**Calculated work function and density of states near the Fermi level of films with (001) faces**

The table below lists the work function and density of states near the Fermi level of 12 films with (001) faces, as I calculated them with optB88-vdW in VASP. I had relaxed the crystal structures with PBEsol before these calculations.

| crystal | crystal structure | film | work function (eV) | DOS within 0.2 eV of the Fermi level (states/eV per atom) |
|---|---|---|---|---|
| TaC(001) | – | 11 Å, Ta at the surface | 3.89 | 0.367 |
| GeSb(001) | rock salt | 5.7 Å | 4.72 | 0.370 |
| Al3GaTl(001) | – | 12 Å, Tl at the surface | 3.85 | 0.372 |
| NiSi(001) | Pnma | 8.3 Å | 4.64 | 0.438 |
| ZrTi4N5(001) | Immm | 22.7 Å | 3.36 | 0.457 |
| Ta3V2C5(001) | – | 11 Å, V at the surface | 4.64 | 0.468 |
| ZrN(001) | rock salt | 4.6 Å | 3.06 | 0.482 |
| NiGe(001) | Pnma | 5.7 Å | 4.57 | 0.503 |
| NiSeS(001) | P2_1/c | 11.4 Å | 5.12 | 0.697 |
| WMo2(001) | Fmmm | 6.7 Å | 4.91 | 0.975 |
| Zr2Ag(001) | I4/mmm | 17.9 Å | 4.02 | 1.050 |
| Fe(001) | bcc | 9.8 Å | 4.27 | 1.256 |

Of the crystals listed, Fe(001) has the highest density of states near the Fermi level (1.256 states/eV per atom) and TaC(001) the lowest density of states near the Fermi level (0.367 states/eV per atom). I see no clear relation between the work function and the density of states near the Fermi level in this table.